This table gives the effective hole mass and effective electron mass of 14 crystals that contain zinc. The figures were calculated, using PBE within VASP 6.6.1. Note for reference: the atomic positions and cells were relaxed with PBEsol before these calculations were run. The column of mean atomic masses needs no calculation, since it comes straight from the formula.

```
crystal	structure	hole mass (mₑ)	electron mass (mₑ)	mean atomic mass (u)
ZnCO3	R-3c	1.69	0.69	25
Mg5Zn2O7	C2/m	1.59	0.31	26
Zn2SiSnO6	R3	2.26	0.26	37
CaZn3O4	R3m	1.02	0.22	38
ZnCdSiO4	Imma	1.04	0.28	39
ZnGeN2	Pna2_1	0.47	0.18	42
SrZnPF	P4/nmm	0.44	0.25	51
Zn5Se2S3	R3m	0.34	0.15	58
Zn2SeS	P-4m2	0.30	0.14	60
Zn2Cd3Se2S3	R3m	0.27	0.11	72
ZnGa2Se4	I-4	0.27	0.14	74
Lu2ZnS4	spinel	0.44	0.22	78
Zn6Te5Se	C2	0.20	0.09	92
ZnCdHgTe3	Imm2	0.08	0.03	127
```

The largest effective electron mass in the table belongs to ZnCO3, at 0.69 mₑ, and the smallest to ZnCdHgTe3, at 0.03 mₑ. As a general trend, a crystal with a larger effective electron mass tends to have a larger effective hole mass too. One case running against this is Mg5Zn2O7, whose effective electron mass (0.31 mₑ) exceeds that of Zn2SiSnO6 (0.26 mₑ) while its effective hole mass (1.59 mₑ) is smaller than that of Zn2SiSnO6 (2.26 mₑ). Of the crystals in the table, 5 contain oxygen. Their effective electron mass averages 0.35 mₑ, against 0.15 mₑ for the others.